The work function and surface energy below were calculated for 9 films with (100) faces with PBE, using GPAW.

```
crystal        crystal structure    film  work function (eV)  surface energy (J/m²)
CoIrSiGe(100)               P2_1   4.7 Å                4.64                   1.16
TaWN2(100)                  Imm2   7.3 Å                4.52                   2.29
Rh4Ru3(100)                 C2/m  13.4 Å                4.69                   2.59
MnFeGe4(100)                I422   5.9 Å                4.25                   1.16
PdIr4(100)                  C2/m   7.9 Å                5.35                   2.49
TiAl4(100)                  C2/m   7.2 Å                4.40                   1.37
TiSi(100)                   Cmmm   3.6 Å                3.70                   1.61
InNi2Sb(100)              Pmn2_1   3.8 Å                4.33                   0.82
FeCoB2(100)               Pmn2_1   7.5 Å                5.00                   2.98
```

The surface energy ranges from 0.82 J/m² for InNi2Sb(100) to 2.98 J/m² for FeCoB2(100). Where the work function is larger, the surface energy is usually higher too. CoIrSiGe(100) goes against this: its work function is larger than that of TiSi(100) (4.64 eV against 3.70 eV), yet its surface energy is lower (1.16 J/m² against 1.61 J/m²). CoIrSiGe(100) and Rh4Ru3(100) have nearly the same work function (4.64 eV and 4.69 eV) but clearly different surface energy: 1.16 J/m² against 2.59 J/m².